Using VASP, I obtained the band gap and effective electron mass of 15 crystals that contain yttrium at the PBE level. These calculated values are listed in the table.

| crystal | band gap (eV) | electron mass (mₑ) |
|---|---|---|
| YScBi2O6 (P3m1) | 1.9 | 0.463 |
| YGaO3 (R-3c) | 3.7 | 0.492 |
| YScGaN3 (P3m1) | 0.8 | 0.373 |
| YSc6InN8 (Cmmm) | 0.4 | 0.268 |
| Y2Mg3Bi4 (P-43m) | 0.8 | 0.131 |
| YAlO3 (R3) | 4.2 | 0.533 |
| YGaO3 (P3m1) | 1.1 | 0.262 |
| YSc4Al2N7 (C2/m) | 0.4 | 0.305 |
| Y2TaNbO8 (P2) | 3.6 | 3.663 |
| Y2Sc3In3N8 (Pmm2) | 1.0 | 0.266 |
| La2LuYO6 (P2_1/c) | 4.5 | 2.323 |
| LuYO3 (R32) | 4.3 | 0.427 |
| LuY3O6 (Cm) | 4.2 | 0.828 |
| Na3YZnSe4 (P-43m) | 1.4 | 0.568 |
| Y3AlO6 (R3) | 4.6 | 0.520 |

In this set, the effective electron mass is largest for Y2TaNbO8 and smallest for Y2Mg3Bi4, at 3.663 mₑ and 0.131 mₑ respectively. I observe a general tendency for the band gap to be larger in crystals whose effective electron mass is larger, with some exceptions. This does not hold for Y2TaNbO8 and Y3AlO6. Although Y2TaNbO8 has the larger effective electron mass (3.663 mₑ against 0.520 mₑ), its band gap (3.6 eV) is smaller than that of Y3AlO6 (4.6 eV).